Below are the calculated Debye temperature, elastic constant C44 and elastic constant C13 of 20 crystals that contain indium. All values come from MACE-MPA-0 calculations in MACE.

```
crystal	structure	elastic Debye temperature (K)	C44 (GPa)	C13 (GPa)
Al3In2N5	R-3m	699.44	121	100
Al3InO6	R3	725.94	99	105
AlIn4N5	R-3m	516.38	97	101
Sc2Al5InO12	R3	737.42	96	96
AlInPt6	P4/mmm	259.47	87	175
YSc2In2N5	R-3m	548.88	82	81
InCo4Ge3	R3	367.67	57	91
Th2InH4	I4/mcm	327.53	55	65
InCoNi2Sb	P3m1	322.45	53	58
AlIn3Cd2O8	R-3m	390.86	45	84
In3CoCu	P3m1	268.20	38	52
AlInP2	P3m1	364.00	31	44
Ga4InSbP4	R3m	312.78	31	42
In2CuAsSe2	I-4m2	211.70	29	43
Sc2InCuO4	P-6m2	452.92	24	67
GaIn2AsP2	P3m1	271.37	24	38
In2CuBiSe2	I-4m2	166.64	22	39
In7As6P	R3m	220.09	19	34
Mn2AlGaIn2	P4mm	252.53	17	40
In2CS	P3m1	221.55	9	15
```

The Debye temperature ranges from 166.64 K for In2CuBiSe2 to 737.42 K for Sc2Al5InO12. In general, the Debye temperature is higher where the elastic constant C44 is higher. The tendency fails for AlInPt6 and Sc2InCuO4. Although AlInPt6 has the higher elastic constant C44, 87 GPa against 24 GPa, its Debye temperature of 259.47 K is lower than the 452.92 K of Sc2InCuO4. Of the crystals in the table, 4 contain oxygen. Their mean Debye temperature is 576.78 K, while the others average 333.17 K.